Maximum zone-centre phonon frequency without LO shift, formation energy, mean nearest-neighbour distance and density of crystals that contain silicon

The table lists the maximum zone-centre phonon frequency without LO shift, formation energy, mean nearest-neighbour distance and density of 19 crystals that contain silicon, all calculated with SevenNet-0 in SevenNet 0.13.0.

| crystal | structure | max. phonon at Γ, no LO shift (cm⁻¹) | formation energy (eV/atom) | mean nearest-neighbour distance (Å) | density (g/cm³) |
|---|---|---|---|---|---|
| NbWSi2 | Pmc2_1 | 373 | -0.43 | 2.56 | 9.2 |
| VWSi2 | Pmc2_1 | 431 | -0.37 | 2.45 | 8.8 |
| Co3PdSiGe | Pm | 364 | -0.34 | 2.35 | 8.7 |
| TiSiPb2O6 | P4/mmm | 679 | -2.08 | 2.03 | 8.4 |
| HfVNiSi2 | I-4m2 | 500 | -0.62 | 2.46 | 7.8 |
| La2Co3AuSi4 | P-4m2 | 344 | -0.68 | 2.54 | 7.5 |
| AlCo4Si | P-6m2 | 390 | -0.36 | 2.33 | 7.3 |
| VNiSi2Ge2 | F222 | 256 | -0.07 | 2.59 | 6.3 |
| Zn2SiSnO6 | R3 | 737 | -1.78 | 1.89 | 6.1 |
| TiCoSi | P-62m | 396 | -0.84 | 2.42 | 5.7 |
| SiPbB2O6 | R-3 | 1220 | -2.26 | 1.55 | 5.5 |
| ZnSiO3 | R32 | 793 | -2.05 | 1.85 | 5.1 |
| ZrSiGe2O6 | P4/mmm | 961 | -1.78 | 2.00 | 4.9 |
| Si3GeO8 | C2/m | 912 | -2.38 | 1.79 | 4.7 |
| MgCu2SiSe2S2 | Fmm2 | 419 | -0.62 | 2.28 | 4.0 |
| Mg2SiGeN4 | Pc | 854 | -0.92 | 1.87 | 3.7 |
| SnSiO4 | C222_1 | 1011 | -2.09 | 1.69 | 3.3 |
| SiCO4 | P2_1 | 1234 | -1.84 | 1.43 | 2.6 |
| SiCO4 | F-43m | 1275 | -1.74 | 1.42 | 2.1 |

On the whole, the maximum zone-centre phonon frequency without LO shift is lower where the mean nearest-neighbour distance is larger, although the rule is not strict. HfVNiSi2 and AlCo4Si provide a counterexample. The mean nearest-neighbour distance of HfVNiSi2 is larger (2.46 Å against 2.33 Å), but the maximum zone-centre phonon frequency without LO shift of HfVNiSi2 is higher (500 cm⁻¹ against 390 cm⁻¹).

At 1275 cm⁻¹, the maximum zone-centre phonon frequency without LO shift of SiCO4 (F-43m) is the highest in the table. At the other end stands VNiSi2Ge2, whose maximum zone-centre phonon frequency without LO shift of 256 cm⁻¹ is the lowest. If we separate the 9 crystals that contain oxygen from the rest, their mean maximum zone-centre phonon frequency without LO shift is 980 cm⁻¹, compared with 433 cm⁻¹ for the rest.